**Computed lattice parameter a, density, band gap and refractive index of crystals of space group I-4**

For 9 crystals of space group I-4, the table gives the lattice parameter a, density, band gap and refractive index calculated with r2SCAN+D3(BJ) in the unnamed code.

<table>
<tr><th>crystal</th><th>a (Å)</th><th>density (g/cm³)</th><th>band gap (eV)</th><th>long-wavelength refractive index</th></tr>
<tr><td>BaCaW2S8</td><td>6.326</td><td>4.267</td><td>1.432</td><td>2.41</td></tr>
<tr><td>ScAlCuAgS4</td><td>5.579</td><td>3.743</td><td>1.796</td><td>2.53</td></tr>
<tr><td>HfGe5N8</td><td>6.941</td><td>6.539</td><td>1.999</td><td>2.38</td></tr>
<tr><td>MgZnCd2Se4</td><td>5.941</td><td>5.013</td><td>1.786</td><td>2.40</td></tr>
<tr><td>CaMgAlAgS4</td><td>5.916</td><td>2.905</td><td>2.736</td><td>2.10</td></tr>
<tr><td>CuAg2PS4</td><td>5.616</td><td>4.660</td><td>1.578</td><td>2.72</td></tr>
<tr><td>MgZnCd2Te4</td><td>6.383</td><td>5.270</td><td>1.799</td><td>2.61</td></tr>
<tr><td>Ca2SiGeN4</td><td>5.320</td><td>3.980</td><td>4.391</td><td>2.22</td></tr>
<tr><td>LiGa2AgSe4</td><td>5.910</td><td>5.006</td><td>1.860</td><td>2.52</td></tr>
</table>

The table shows a tendency for a larger lattice parameter a to go along with a higher density. Against the tendency, BaCaW2S8 has a larger lattice parameter a than LiGa2AgSe4 (6.326 Å against 5.910 Å) and still a density that is lower, 4.267 g/cm³ against 5.006 g/cm³. Lattice parameter a ranges from 5.320 Å for Ca2SiGeN4 to 6.941 Å for HfGe5N8. Averaged over the 4 crystals that contain silver, the lattice parameter a is 5.755 Å. For the rest it is 6.182 Å. MgZnCd2Se4 and CaMgAlAgS4 have nearly the same lattice parameter a (5.941 Å and 5.916 Å) but clearly different density, 5.013 g/cm³ against 2.905 g/cm³.